Computed values for crystals of space group R3m: mean nearest-neighbour distance and density of states near the Fermi level

The following table gives calculated values for 7 crystals of space group R3m: the mean nearest-neighbour distance and density of states near the Fermi level, obtained with PBEsol in the unnamed code. The mean atomic mass is simply worked out from the formula, not obtained from the calculations.

```
crystal   mean nearest-neighbour distance (Å)  DOS within 0.2 eV of the Fermi level (states/eV per atom)  mean atomic mass (u)
SiGe2Sn                                2.4764                                                      0.065                  73.0
Si7Pb3                                 2.4710                                                      0.101                  81.8
Ga2CO                                  1.9645                                                      0.126                  41.9
K2Al3Ga3                               2.8295                                                      0.266                  46.0
HfWGeC                                 2.2938                                                      0.382                 111.7
HfWSiC                                 2.2780                                                      0.400                 100.6
HfWSnC                                 2.3569                                                      0.502                 123.3
```

With 0.502 states/eV per atom, the density of states near the Fermi level of HfWSnC is the highest in the table. The density of states near the Fermi level of SiGe2Sn, 0.065 states/eV per atom, is the lowest. The mean atomic mass mostly follows the density of states near the Fermi level: crystals with a higher density of states near the Fermi level generally show a higher mean atomic mass. Not every pair follows the tendency. Ga2CO has the higher density of states near the Fermi level (0.126 states/eV per atom, compared with 0.065 states/eV per atom for SiGe2Sn), yet its mean atomic mass is lower (41.9 u, compared with 73.0 u). Likewise, the tendency does not hold for K2Al3Ga3 and Si7Pb3. K2Al3Ga3 has the higher density of states near the Fermi level of the two (0.266 states/eV per atom, while Si7Pb3 has 0.101 states/eV per atom), and yet its mean atomic mass (46.0 u) is lower than that of Si7Pb3 (81.8 u). Consider HfWSiC 0.400 states/eV per atom, HfWGeC 0.382 states/eV per atom, HfWSnC 0.502 states/eV per atom. Moving one element down its group changes the density of states near the Fermi level, but not always in the same direction. If we take only the 3 crystals that contain tungsten, the mean density of states near the Fermi level is 0.428 states/eV per atom. The crystals outside this group give a mean of 0.140 states/eV per atom. Whether every crystal here can be made is not something these calculations answer, and some exist only on paper.